Calculated lattice parameter c and density of states near the Fermi level for crystals with the hcp structure

The table below lists the lattice parameter c and density of states near the Fermi level of 8 crystals with the hcp structure, all calculated with PBE+D3(BJ) in VASP 6.6.1.

```
crystal  c (Å)  DOS within 0.2 eV of the Fermi level (states/eV per atom)
Ag       4.703                                                       0.29
Al       4.704                                                       0.40
Li       4.813                                                       0.47
Mg       5.036                                                       0.39
Cd       5.308                                                       0.30
Sn       5.356                                                       0.52
Tl       5.478                                                       0.42
Bi       5.912                                                       0.62
```

Bi has the highest density of states near the Fermi level in the table at 0.62 states/eV per atom, while Ag has the lowest at 0.29 states/eV per atom. As a rough rule in this table, the density of states near the Fermi level is higher for crystals whose lattice parameter c is larger, although not every pair follows it. The trend breaks for Cd relative to Al, where a larger lattice parameter c (5.308 Å rather than 4.704 Å) comes with a density of states near the Fermi level that is lower, namely 0.30 states/eV per atom rather than 0.40 states/eV per atom. Despite a very similar lattice parameter c, 5.308 Å and 5.356 Å, the density of states near the Fermi level of Cd (0.30 states/eV per atom) is clearly different from that of Sn (0.52 states/eV per atom).